## Calculated density, effective hole mass and minimum direct gap of crystals of space group Amm2

Given below are density, effective hole mass and minimum direct gap of 6 crystals of space group Amm2, as calculated with rev-vdW-DF2 using CP2K 2026.2. The mean atomic mass is given by the chemical formula alone and was not calculated.

| crystal | mean atomic mass (u) | density (g/cm³) | hole mass (mₑ) | minimum direct gap (eV) |
|---|---|---|---|---|
| Li5PS4Cl2 | 22.07 | 1.98 | 1.39 | 2.629 |
| VIn2PO8 | 36.63 | 4.64 | 1.69 | 2.680 |
| Zr3SnO8 | 43.36 | 6.21 | 1.55 | 2.818 |
| CeZr3O8 | 45.15 | 6.34 | 1.96 | 2.111 |
| HgSbI2N | 118.03 | 5.78 | 0.91 | 1.467 |
| Pb2SeS | 131.36 | 7.57 | 0.24 | 0.921 |

A larger minimum direct gap mostly goes with a lower mean atomic mass here. Compare Zr3SnO8 (minimum direct gap 2.818 eV, mean atomic mass 43.36 u) with Li5PS4Cl2 (minimum direct gap 2.629 eV, mean atomic mass 22.07 u). Zr3SnO8 has the larger minimum direct gap, yet the higher mean atomic mass.

The 3 crystals that contain oxygen have a mean minimum direct gap of 2.536 eV, the others a mean of 1.672 eV. Zr3SnO8 has the largest minimum direct gap in the table, at 2.818 eV. Pb2SeS has the smallest, at 0.921 eV.